**Films with (10-10) faces, calculated band gap and ionisation energy**

Each row gives band gap and ionisation energy for one of 13 films with (10-10) faces. The values come from PBE+D3 calculations in CP2K. Relaxation of the structures was done earlier with PBE, not with the method used here.

| crystal | crystal structure | film | band gap (eV) | ionisation energy (eV) |
|---|---|---|---|---|
| GaInBiI(10-10) | P6_3mc | 13.2 Å | 0.3 | 4.8 |
| Al3Ga3Sb3As2P(10-10) | P31m | 12.5 Å | 0.6 | 4.6 |
| GaAs(10-10) | wurtzite | 14.1 Å | 0.7 | 4.9 |
| Al4InN5(10-10) | – | 14 Å, In at the surface | 0.8 | 4.7 |
| MgZnO2(10-10) | R-3m | 5.3 Å | 1.0 | 5.0 |
| Zn3Te2S(10-10) | – | 11 Å, S at the surface | 1.2 | 5.5 |
| Zn3Te2Se(10-10) | – | 11 Å, Se at the surface | 1.4 | 5.5 |
| ZnTe(10-10) | – | 11 Å, Te at the surface | 1.6 | 5.2 |
| AlInS3(10-10) | R-3 | 5.5 Å | 1.7 | 6.4 |
| ZnS(10-10) | wurtzite | 13.3 Å | 2.2 | 6.1 |
| MgTe(10-10) | wurtzite | 16.0 Å | 2.3 | 6.0 |
| SiC(10-10) | P6_3mc | 10.7 Å, H-capped | 2.6 | 5.0 |
| AlN(10-10) | – | 14 Å, Al at the surface | 2.7 | 5.7 |

Crystals with a higher ionisation energy mostly have a larger band gap as well. Zn3Te2S(10-10) and SiC(10-10) go against this tendency. Zn3Te2S(10-10) has the higher ionisation energy of the two (5.5 eV against 5.0 eV). Yet its band gap is smaller: 1.2 eV against 2.6 eV. AlInS3(10-10) and Al3Ga3Sb3As2P(10-10) mark the two ends of the ionisation energy range. The value is 6.4 eV for AlInS3(10-10) and 4.6 eV for Al3Ga3Sb3As2P(10-10).